Crystals that contain sulfur and their band gaps

Here we collect the band gaps of 11 crystals that contain sulfur. The values come from calculations with WC, run in Elk 10.4.9. These calculations start from structures relaxed beforehand with r2SCAN. The column for mean atomic mass does not come from the calculations. It is taken from the formula.

```
crystal   structure  band gap (eV)  mean atomic mass (u)
CdHgSeS        P3m1          0.000                106.01
Zn5SeS4       I-4m2          1.712                 53.41
Cd2SeS         P3m1          0.589                 83.96
Hf2SN2        P-3m1          0.790                 83.41
Cd3Se2S        P3m1          0.458                 87.87
AlWSe2S2       Cmmm          0.000                 72.15
Cu2S          Pn-3m          1.422                 53.05
CuInS2        P-4m2          0.000                 60.62
Hg2TeS       P4/mmm          0.000                140.21
Cd2SeS        P-6m2          0.000                 83.96
YCuS2         P-4m2          1.204                 54.14
```

There is an inverse trend between the band gap and the mean atomic mass. Crystals with a larger band gap mostly show a lower mean atomic mass. An exception is Cd2SeS (P3m1). Its band gap of 0.589 eV is larger than the 0.000 eV of CuInS2. Its mean atomic mass of 83.96 u is higher than the 60.62 u of CuInS2.